For 9 crystals of space group F-43m, we worked out the Fermi velocity and density of states near the Fermi level. The method was WC, and the program was Quantum ESPRESSO. The table shows the values. Before these calculations, the structures had been relaxed with a different method, r2SCAN. The mean atomic mass is fixed by the formula. The calculations do not change it.

```
crystal  mean Fermi velocity (×10⁵ m/s)  DOS within 0.2 eV of the Fermi level (states/eV per atom)  mean atomic mass (u)
InCd2Pd                           11.23                                                       0.26                 111.5
Mg2InPd                           11.18                                                       0.25                  67.5
Li2InPd                            8.86                                                       0.37                  58.8
Li2InNi                            6.76                                                       0.47                  46.8
Fe2PtSn                            4.90                                                       0.49                 106.4
Fe2IrSn                            3.77                                                       0.59                 105.7
Fe2NiSn                            3.73                                                       0.67                  72.3
Fe2CoSn                            3.23                                                       0.75                  72.3
Fe2RuSn                            3.16                                                       0.67                  82.9
```

The Fermi velocity and the density of states near the Fermi level tend to move in opposite directions. A crystal with a higher Fermi velocity usually has a lower density of states near the Fermi level. Compare InCd2Pd with Mg2InPd. The Fermi velocity is higher for InCd2Pd (11.23 ×10⁵ m/s) than for Mg2InPd (11.18 ×10⁵ m/s). But the density of states near the Fermi level of InCd2Pd (0.26 states/eV per atom) is higher than that of Mg2InPd (0.25 states/eV per atom).

InCd2Pd has the highest Fermi velocity in the table, at 11.23 ×10⁵ m/s. Fe2RuSn has the lowest Fermi velocity, at 3.16 ×10⁵ m/s. Of the crystals in the table, 3 contain palladium. On average, their Fermi velocity is 10.42 ×10⁵ m/s. For the remaining ones it is 4.26 ×10⁵ m/s.